**Work function, density of states near the Fermi level and mean nearest-neighbour distance of films with (110) faces that contain ruthenium**

The table lists the work function, density of states near the Fermi level and mean nearest-neighbour distance of 12 films with (110) faces that contain ruthenium, calculated with PBEsol in GPAW.

| crystal | crystal structure | film | work function (eV) | DOS within 0.2 eV of the Fermi level (states/eV per atom) | mean nearest-neighbour distance (Å) |
|---|---|---|---|---|---|
| TaAlRu2(110) | P4/mmm | 6.5 Å | 4.76 | 0.8 | 2.59 |
| Li2Hf3Ru5(110) | – | 11 Å, Li at the surface | 3.92 | 0.7 | 2.66 |
| NiRu2Si2Ge(110) | P4/mmm | 8.4 Å | 4.87 | 0.5 | 2.44 |
| NiRu(110) | P4/mmm | 7.2 Å | 5.09 | 1.7 | 2.48 |
| RuSi(110) | CsCl type | 12.4 Å | 5.05 | 0.3 | 2.47 |
| Zr5Co2Ru3(110) | – | 11 Å, Co at the surface | 3.96 | 0.6 | 2.68 |
| AgIrRu2(110) | – | 8 Å, Ag at the surface | 4.95 | 1.2 | 2.61 |
| TiRu(110) | CsCl type | 17.2 Å | 4.55 | 0.5 | 2.60 |
| NiRu3(110) | Pmmm | 4.3 Å | 5.20 | 1.2 | 2.50 |
| Al4Co3Ru(110) | P4/mmm | 8.1 Å | 4.91 | 0.9 | 2.44 |
| ZrRu(110) | – | 11 Å, Ru at the surface | 4.24 | 0.7 | 2.73 |
| Ti3Fe2Ru(110) | – | 12 Å, Ru at the surface | 4.78 | 0.6 | 2.52 |

Crystals with a larger mean nearest-neighbour distance mostly have a smaller work function. The tendency fails for NiRu3(110) and NiRu2Si2Ge(110). Although NiRu3(110) has the larger mean nearest-neighbour distance (2.50 Å against 2.44 Å), its work function is larger (5.20 eV against 4.87 eV).